### Calculated minimum direct gaps of crystals of three elements

Listed are 12 crystals of three elements with their minimum direct gaps, as calculated by LDA (VWN) in FLEUR. The geometries were taken from an earlier relaxation with r2SCAN+rVV10. The mean atomic mass follows directly from the formula of each crystal and is not a calculated result.

| crystal | structure | mean atomic mass (u) | minimum direct gap (eV) |
|---|---|---|---|
| SiHCl2 | P2_1/c | 25.00 | 4.30 |
| Sc2CCl2 | P-3m1 | 34.56 | 1.02 |
| CdGeO2 | P4mm | 54.26 | 1.22 |
| PdGeS3 | C2/m | 55.05 | 1.31 |
| TiPt2S6 | P-31m | 70.04 | 0.69 |
| WMo3Se8 | Pmm2 | 91.95 | 1.16 |
| AlGeTe3 | P-31m | 96.48 | 1.01 |
| MoTeSe | P6_3mc | 100.84 | 1.21 |
| W2TeSe3 | P3m1 | 122.03 | 1.09 |
| SnSb2Te4 | R-3m | 124.66 | 0.19 |
| PbSb2Te4 | R-3m | 137.30 | 0.25 |
| PbBi2Te4 | R-3m | 162.22 | 0.51 |

The minimum direct gap is largest for SiHCl2, with 4.30 eV, and smallest for SnSb2Te4, with 0.19 eV. On the whole, the mean atomic mass is lower where the minimum direct gap is larger, although the tendency is not strict. An exception is seen for MoTeSe and Sc2CCl2: MoTeSe has the larger minimum direct gap of the two (1.21 eV against 1.02 eV), yet its mean atomic mass is higher (100.84 u against 34.56 u). Likewise, the tendency is not followed by W2TeSe3 and TiPt2S6. A larger minimum direct gap is found for W2TeSe3 than for TiPt2S6 (1.09 eV and 0.69 eV, respectively), while the mean atomic mass of W2TeSe3, at 122.03 u, is higher than that of TiPt2S6, at 70.04 u. Nearly equal values of the minimum direct gap are found for Sc2CCl2 and AlGeTe3 (1.02 eV, 1.01 eV), but the mean atomic mass is clearly different (34.56 u against 96.48 u).